The following 21 single layers were calculated with PBEsol. The program was the unnamed code. The table shows their mean nearest-neighbour distance and work function.

```
crystal     mean nearest-neighbour distance (Å)  work function (eV)
NbO2                                      2.064                 7.1
TaO2                                      2.067                 6.9
TiTa4S10                                  2.438                 6.0
TaMo3S8                                   2.401                 5.9
CuBr2                                     2.385                 5.9
Ta4MoS10                                  2.436                 5.9
Nb2W2MoS10                                2.404                 5.9
TiSnSe3S                                  2.526                 5.8
Ta4ReS10                                  2.425                 5.8
Ta2PdS5                                   2.419                 5.6
TaSnS4                                    2.478                 5.5
RuBr3                                     2.476                 5.5
TaW2Se3S3                                 2.444                 5.4
NbWSe4                                    2.536                 5.4
CdFePBr                                   2.449                 5.4
CdFeBr4                                   2.623                 5.2
TaRhSe4                                   2.494                 5.0
WMoTe2Se2                                 2.598                 4.6
TaRhTe4                                   2.677                 4.5
ReSeS                                     2.419                 4.4
ReW2MoSe8                                 2.513                 3.7
```

An inverse trend is visible. Crystals with a larger mean nearest-neighbour distance mostly show a smaller work function. Not every pair follows this. TiSnSe3S has a mean nearest-neighbour distance of 2.526 Å, and ReSeS one of 2.419 Å. The work function of TiSnSe3S is larger, however, at 5.8 eV compared with 4.4 eV. We may divide the table into two groups. The 3 crystals that contain rhenium have a mean work function of 4.6 eV. The others have one of 5.6 eV. The work function reaches its maximum for NbO2 and its minimum for ReW2MoSe8. The two values are 7.1 eV and 3.7 eV.